### Record of bulk modulus, density and Young's modulus for crystals of space group Pmmm that contain iridium

Calculated values of bulk modulus, density and Young's modulus for 16 crystals of space group Pmmm that contain iridium are given below. All runs used MACE-MPA-0 in MACE.

| crystal | bulk modulus (GPa) | density (g/cm³) | Young's modulus (GPa) |
|---|---|---|---|
| Al7Cu4Ir | 110 | 5.43 | 134.27 |
| Al6Cu5Ir | 138 | 7.01 | 97.08 |
| Lu2CoIrC2 | 158 | 11.60 | 191.87 |
| Co2IrRuSi8 | 169 | 6.25 | 94.43 |
| NiIr3Si8 | 178 | 7.89 | 98.29 |
| HfVIrWO8 | 195 | 8.58 | 187.49 |
| Ni2CuIr | 207 | 12.71 | 231.11 |
| Au3Pd3Ir4 | 208 | 17.88 | 187.10 |
| FeNiPdIr | 210 | 12.80 | 252.05 |
| TiIrO4 | 213 | 7.67 | 174.17 |
| TiAlCoIr | 214 | 9.99 | 192.80 |
| HfIrRu2O8 | 220 | 8.41 | 186.86 |
| Fe3Ni5Pt3Ir | 221 | 13.26 | 249.98 |
| NbIr2WO8 | 223 | 9.31 | 200.60 |
| TaCoIrRu | 298 | 15.68 | 375.08 |
| CoIrRuW | 321 | 16.32 | 466.40 |

- The table showed a tendency for the density to be higher in crystals whose Young's modulus was higher.
- Ni2CuIr and Au3Pd3Ir4 were one exception. Although Ni2CuIr had the higher Young's modulus (231.11 GPa, against 187.10 GPa for Au3Pd3Ir4), its density of 12.71 g/cm³ was lower than the 17.88 g/cm³ of Au3Pd3Ir4.
- The Young's modulus ranged from 94.43 GPa for Co2IrRuSi8 up to 466.40 GPa for CoIrRuW.